For 7 films that contain titanium we calculated the minimum direct gap, electron affinity and ionisation energy with HSEsol in VASP, and the table collects the results. The geometry of each crystal comes from an earlier relaxation with r2SCAN.

```
crystal         crystal structure    film  minimum direct gap (eV)  electron affinity (eV)  ionisation energy (eV)
CaTiO3(001)                  Pnma  10.7 Å                      4.2                     3.0                   7.224
Sr2TiSnO6(100)               I4/m   8.4 Å                      3.9                     3.4                   7.340
Li2TiO3(010)                 C2/c   8.6 Å                      3.7                     3.8                   7.485
TiO2(001)                    Pnma   9.0 Å                      4.3                     3.6                   7.676
HfTiO4(100)                 I-4m2   7.8 Å                      4.9                     3.4                   7.962
TiGeO4(010)                  Cmmm   9.8 Å                      2.3                     6.4                   8.610
ZrTiO4(010)                P2_1/m   3.8 Å                      5.7                     3.0                   8.703
```

In general, a larger electron affinity comes with a smaller minimum direct gap in this table, with some exceptions. One pair that breaks the pattern is HfTiO4(100) and CaTiO3(001). The electron affinity of HfTiO4(100) is 3.4 eV and that of CaTiO3(001) is 3.0 eV, yet the minimum direct gap of HfTiO4(100), 4.9 eV, is larger than the 4.2 eV of CaTiO3(001).